The formation energy and volume per atom shown for these 18 crystals that contain platinum are calculated values, obtained with PET-OMat-S in UPET 0.3.1. Mean atomic masses are fixed by the formula alone and are not outputs of the calculations.

```
crystal           structure  formation energy (eV/atom)  mean atomic mass (u)  volume per atom (Å³)
AlNiPt                 P3m1                      −0.451                 93.58                 13.66
CoNi9Pt2             P4/mmm                      −0.043                 81.44                 11.68
Al8CoNiPt2Ru4        I4/mmm                      −0.779                 70.50                 13.43
PdPtSi                   Pm                      −0.694                109.86                 14.69
CoPt3Si3Ge               Pm                      −0.575                100.13                 14.80
Ni3PdPt2SiGe2            Pm                      −0.445                 94.00                 13.73
Pd5Pt3Se8                P1                      −0.320                109.32                 20.41
MnFe2Ni7Pt2            Pmm2                      −0.155                 80.64                 12.04
Lu3NiPt2Bi3            Imm2                      −0.853                177.86                 23.78
MgPt                   R-3m                      −0.573                109.69                 16.54
Fe2Co2Ni2PdPt           R3m                       0.029                 81.06                 12.47
Al6NiPtRh4           P4/mmm                      −0.973                 68.94                 13.49
MnGaPt         half-Heusler                      −0.327                106.58                 17.73
Ta4PtSnC4              P3m1                       0.054                108.56                 16.02
V8Pt                 I4/mmm                      −0.198                 66.96                 13.61
CoPtSi2Ge2             R-3m                      −0.318                 75.91                 15.66
CoPt2RuSi8             P2/m                      −0.428                 64.57                 15.11
Y2Pt2SiTe               R3m                      −1.070                120.61                 23.16
```

In most rows, mean atomic mass and volume per atom move together: a higher mean atomic mass usually comes with a larger volume per atom. One pair that goes against it is CoNi9Pt2 and CoPt2RuSi8. Although CoNi9Pt2 has the higher mean atomic mass, 81.44 u compared with 64.57 u, its volume per atom of 11.68 Å³ is smaller than the 15.11 Å³ of CoPt2RuSi8. Comparing AlNiPt with CoPtSi2Ge2 gives one more exception. The higher mean atomic mass belongs to AlNiPt, at 93.58 u against 75.91 u, but its volume per atom of 13.66 Å³ is still smaller than the 15.66 Å³ of CoPtSi2Ge2.